The table lists the onset of strong absorption and extinction coefficient at 193 nm of 6 crystals of space group Amm2, which we calculate with r2SCAN (shifted to the G0W0@r2SCAN gap) in VASP. The mean atomic mass does not come from the calculations. It follows from the formula.

| crystal | onset of absorption above 10 per μm (eV) | extinction coefficient at 193 nm | mean atomic mass (u) |
|---|---|---|---|
| TlSbF8 | 6.49 | 0.15 | 47.81 |
| TaTlF8 | 6.30 | 0.17 | 53.73 |
| NbTlF8 | 6.21 | 0.17 | 44.93 |
| VTlF8 | 5.67 | 0.77 | 40.73 |
| Li8GeSnO8 | 6.36 | 0.17 | 20.83 |
| Mg4GaInAg2S8 | 4.33 | 0.99 | 47.12 |

The extinction coefficient at 193 nm is highest for Mg4GaInAg2S8, at 0.99, and lowest for TlSbF8, at 0.15. Crystals with a higher onset of strong absorption mostly have a lower extinction coefficient at 193 nm.